## On the formation energy, maximum atomic spin moment and mean nearest-neighbour distance of crystals that contain barium

The table below lists the formation energy, maximum atomic spin moment and mean nearest-neighbour distance of 9 crystals that contain barium. All values were calculated with PBEsol in VASP 6.6.1.

```
crystal     structure  formation energy (eV/atom)  max. spin moment of an atom (μB)  mean nearest-neighbour distance (Å)
Ba2NiB6O12        R-3                      -2.486                              1.60                               1.5197
Ba2CoB6O12        R-3                      -2.476                              2.61                               1.5209
BaCaCr2O6      P4/mmm                      -2.447                              1.75                               2.0414
Ba2MnCrO6      P4/mmm                      -2.315                              2.87                               2.1037
BaCaCoWO6       F-43m                      -2.352                              2.59                               2.1088
Ba2LaRuO6         P-1                      -2.502                              1.95                               2.1440
Ba2SrRuS6         R-3                      -1.152                              1.20                               2.5493
BaFe4Sb12        Im-3                      -0.256                              0.51                               2.5857
BaMnTeS          Pmm2                      -1.026                              4.08                               2.6555
```

At 2.6555 Å, the mean nearest-neighbour distance of BaMnTeS is the largest in the table. At the other end stands Ba2NiB6O12, with 1.5197 Å. Crystals with a larger mean nearest-neighbour distance tend to have a higher formation energy as well. The tendency does not hold for Ba2LaRuO6 and BaCaCr2O6. Although the mean nearest-neighbour distance is larger for Ba2LaRuO6, at 2.1440 Å compared with 2.0414 Å, its formation energy of -2.502 eV/atom is lower than the -2.447 eV/atom of BaCaCr2O6.